Mean nearest-neighbour distance and density of crystals that contain strontium

We calculate the mean nearest-neighbour distance and density of 16 crystals that contain strontium with PBE, running VASP 6.6.1, and collect the results in this table. Unlike the other columns, the mean atomic mass follows from the formula rather than from the calculations.

| crystal | structure | mean atomic mass (u) | mean nearest-neighbour distance (Å) | density (g/cm³) |
|---|---|---|---|---|
| SrCa3Sc2Ru2O12 | R3 | 34.59 | 2.06 | 4.605 |
| SrRuO3 | Cmcm | 47.34 | 2.12 | 6.350 |
| SrLaNbZnO6 | F-43m | 48.08 | 2.16 | 6.100 |
| Sr6GaN5 | P6_3/mcm | 55.46 | 2.37 | 4.317 |
| SrTiSnPbO6 | P4_2/mmc | 55.74 | 2.16 | 7.026 |
| BaSrZrHfO6 | P4/mmm | 59.07 | 2.26 | 6.679 |
| Sr2HfO4 | Pbam | 59.68 | 2.22 | 6.542 |
| Sr2HfO4 | I4/mmm | 59.68 | 2.17 | 6.388 |
| Sr2TiOsS6 | I4/m | 60.57 | 2.51 | 4.836 |
| SrCoTeO2 | P4/mmm | 61.23 | 2.37 | 5.608 |
| Sr3Mg2Zr3 | P-4m2 | 73.14 | 3.26 | 3.917 |
| SrCuBiS3 | Cmcm | 76.05 | 2.57 | 5.471 |
| SrHfRu2Si2 | P4mm | 87.40 | 2.61 | 7.046 |
| Cs2SrZnBr6 | I4/m | 89.82 | 2.93 | 4.085 |
| SrZn2Sb2 | P-4m2 | 92.38 | 2.87 | 5.527 |
| SrCd3Se4 | Pm-3m | 92.59 | 2.96 | 5.952 |

The mean nearest-neighbour distance ranges from 2.06 Å for SrCa3Sc2Ru2O12 to 3.26 Å for Sr3Mg2Zr3. Crystals with a higher mean atomic mass mostly have a larger mean nearest-neighbour distance as well. The tendency does not hold for Sr2HfO4 (I4/mmm) and Sr6GaN5. Although Sr2HfO4 (I4/mmm) has a higher mean atomic mass (59.68 u, against 55.46 u for Sr6GaN5), its mean nearest-neighbour distance of 2.17 Å is smaller than the 2.37 Å of Sr6GaN5.